Here are calculated mean nearest-neighbour distance, elastic constant C12, elastic constant C33 and elastic constant C44 for 12 crystals of two elements. The calculations were done with MACE-MPA-0 in MACE.

| crystal | structure | mean nearest-neighbour distance (Å) | C12 (GPa) | C33 (GPa) | C44 (GPa) |
|---|---|---|---|---|---|
| MgS | wurtzite | 2.4657 | 46.31 | 76.47 | 20.5 |
| LiAl3 | I4/mmm | 2.8382 | 40.89 | 94.47 | 23.6 |
| TiAl | P4/mmm | 2.8126 | 46.48 | 172.06 | 117.4 |
| Fe5Pd | P-3m1 | 2.5621 | 101.10 | 222.07 | 20.4 |
| Rh2O3 | R-3c | 2.0565 | 181.56 | 240.53 | 102.3 |
| ZrC | wurtzite | 2.2225 | 146.04 | 278.58 | 118.1 |
| Ta2Ni3 | P4/nmm | 2.5973 | 159.39 | 325.75 | 90.7 |
| Pt4Ir | I4/m | 2.7700 | 217.86 | 349.81 | 94.3 |
| Cu7Mo6 | R-3m | 2.4948 | 215.96 | 390.28 | 73.5 |
| NbSi2 | P6_222 | 2.5949 | 104.80 | 475.27 | 128.8 |
| VB2 | P6_3/mmc | 1.8974 | 177.10 | 615.92 | 197.6 |
| NbN | WC type | 2.2341 | 277.72 | 798.35 | 138.1 |

Elastic constant C44 ranges from 20.4 GPa for Fe5Pd up to 197.6 GPa for VB2. Crystals with a higher elastic constant C33 mostly have a higher elastic constant C44 as well, though not in every case. One case against the trend: for Cu7Mo6 the elastic constant C33 is 390.28 GPa and the elastic constant C44 is 73.5 GPa, for TiAl the elastic constant C33 is 172.06 GPa and the elastic constant C44 is 117.4 GPa. The higher elastic constant C33 here comes with the lower elastic constant C44. I also found Fe5Pd and LiAl3 going against it. With 222.07 GPa against 94.47 GPa, Fe5Pd has a higher elastic constant C33 than LiAl3, while its elastic constant C44 of 20.4 GPa is lower than that of LiAl3, which is 23.6 GPa.